Crystals of two elements: density, elastic constant C11 and elastic constant C13

Below are density, elastic constant C11 and elastic constant C13 of 11 crystals of two elements. The values come from MACE-MPA-0 calculations run in MACE 0.3.16.

| crystal | structure | density (g/cm³) | C11 (GPa) | C13 (GPa) |
|---|---|---|---|---|
| Nb3W | P4/mmm | 10.844 | 347 | 136 |
| Ni2O3 | R-3c | 5.938 | 323 | 150 |
| Ta3W4 | I4mm | 17.516 | 323 | 159 |
| V2N | rutile | 5.935 | 302 | 192 |
| NbAs2 | I4/mmm | 7.935 | 284 | 87 |
| NbMo4 | I4/mmm | 9.583 | 276 | 123 |
| CoAg | P4/nmm | 9.436 | 181 | 95 |
| Si3Ge | P-4m2 | 3.091 | 151 | 60 |
| Ru2P3 | P6_3/mmc | 6.704 | 138 | 89 |
| Al3Cu4 | I4/mmm | 6.001 | 89 | 101 |
| NaAs | P4/mmm | 3.928 | 81 | 15 |

The highest elastic constant C11 in the table belongs to Nb3W (347 GPa), the lowest to NaAs (81 GPa). A higher elastic constant C13 generally goes with a higher elastic constant C11, though not in every case. Compare V2N and Nb3W: elastic constant C13 is 192 GPa and 136 GPa, elastic constant C11 is 302 GPa and 347 GPa. So V2N has the higher elastic constant C13 but the lower elastic constant C11. Al3Cu4 is also an exception: it has the higher elastic constant C13 (101 GPa against 87 GPa for NbAs2), yet its elastic constant C11 is lower, at 89 GPa against 284 GPa. Averaged over the 3 crystals that contain niobium, elastic constant C11 is 302 GPa. Over the remaining crystals it is 198 GPa.